The table holds minimum optical phonon frequency and density for 10 crystals that contain tantalum. The values come from PBEsol calculations run in VASP 6.6.1.

| crystal | structure | min. optical phonon at Γ (cm⁻¹) | density (g/cm³) |
|---|---|---|---|
| Ta2VMo3 | P4/mmm | 67.3 | 12.4 |
| Ba2TaAsO6 | Pmm2 | -341.2 | 7.4 |
| NaTa2AgO6 | R3 | 36.1 | 8.2 |
| TaNb3N4 | Pmm2 | 180.9 | 10.1 |
| NaLiTa2O6 | P4/mmm | -202.9 | 6.6 |
| TaCoSn | half-Heusler | 185.0 | 11.7 |
| TaGe2Pb | Pmm2 | -78.5 | 8.8 |
| KCaZrTaO6 | F-43m | -180.1 | 5.6 |
| TaNbW2 | F-43m | 162.9 | 16.2 |
| TaSnC2 | P-4m2 | 107.4 | 8.9 |

Of all entries, TaNbW2 has the highest density, at 16.2 g/cm³, and KCaZrTaO6 the lowest, at 5.6 g/cm³. Crystals with a higher density mostly have a higher minimum optical phonon frequency as well. Ta2VMo3 and TaNb3N4 do not fit. The density is higher for Ta2VMo3 (12.4 g/cm³ against 10.1 g/cm³), while the minimum optical phonon frequency of Ta2VMo3 is lower (67.3 cm⁻¹ against 180.9 cm⁻¹).

The table reports imaginary phonon frequencies as negative values. If one occurs, the structure is not stable in the form considered.